The following values of the minimum direct gaps refer to 12 crystals of two elements and were obtained from HSE06@PBE calculations performed with GPAW. Relaxation of the crystal structures had been carried out beforehand with LDA. Unlike the other columns, the mean atomic mass is obtained from the formula alone and not from the calculations.

```
crystal    structure  mean atomic mass (u)  minimum direct gap (eV)
SiGe            P3m1                  50.4                     1.17
K2Te        P6_3/mmc                  68.6                     2.55
Ag2Se          Pn-3m                  98.2                     2.61
Cs2Te       P6_3/mmc                 131.1                     2.81
ZnS           P6_3mc                  48.7                     3.60
K2S         P6_3/mmc                  36.8                     3.64
SrSe       rock salt                  83.3                     3.65
SnO2          P6_222                  50.2                     3.91
SrO      zinc blende                  51.8                     4.98
ZrO2          rutile                  41.1                     5.68
SiO2              Cc                  20.0                     7.56
SiO2          P3_121                  20.0                     8.15
```

Crystals with a larger minimum direct gap tend, on the whole, to have a lower mean atomic mass. An exception is Cs2Te compared with SiGe: its minimum direct gap is larger, 2.81 eV against 1.17 eV, yet its mean atomic mass, 131.1 u, is higher than the 50.4 u of SiGe. With 8.15 eV, SiO2 (P3_121) shows the largest minimum direct gap of the set, while SiGe, with 1.17 eV, shows the smallest. The 5 crystals that contain oxygen have a mean minimum direct gap of 6.06 eV, against 2.86 eV for the remaining entries.